**Calculated values of surface energy and mean nearest-neighbour distance for films with (010) faces that contain oxygen**

Using UPET with PET-OMAD-S, I obtained the surface energy and mean nearest-neighbour distance of 10 films with (010) faces that contain oxygen, listed in the table below.

```
crystal,crystal structure,film,surface energy (J/m²),mean nearest-neighbour distance (Å)
SiO2(010),Pna2_1,7.1 Å,2.0,1.59
CaCdS2O8(010),Amm2,10.4 Å,0.2,1.62
VTlO3(010),Pbcm,21.9 Å,0.2,1.90
WMoO4(010),Cmmm,14.0 Å,1.5,1.95
YTaO4(010),P2/c,11.1 Å,0.7,1.96
In2Ag3BiO6(010),C2/m,5.1 Å,0.9,2.05
Cd2SnO4(010),Pbam,14.9 Å,0.9,2.11
Na2PtO2(010),Immm,9.3 Å,0.7,2.13
SrSnO2(010),P2_1/m,8.9 Å,0.5,2.13
Ca2PbO4(010),Pbam,9.9 Å,1.1,2.20
```

The mean nearest-neighbour distances show no clear dependence on the surface energies in this table.